Net spin moments per atom in a set of crystals of the CsCl type

The net spin moments per atom tabulated here were calculated for 6 crystals of the CsCl type. The calculations used MS2 and were run in GPAW. Note on method: the structures were relaxed with PBE ahead of, and independently of, the calculations reported here. Unlike the other columns, the mean atomic mass is taken from the formula rather than from the calculations.

| crystal | mean atomic mass (u) | net moment per atom (μB) |
|---|---|---|
| FePd | 81.1 | 1.743 |
| FeRh | 79.4 | 2.183 |
| MnRh | 78.9 | 2.048 |
| NbFe | 74.4 | 0.511 |
| FeCo | 57.4 | 2.374 |
| MnFe | 55.4 | 1.550 |

In terms of net spin moment per atom, FeCo (2.374 μB) and NbFe (0.511 μB) mark the two ends of the range. No clear relationship between the mean atomic mass and the net spin moment per atom emerges from this table.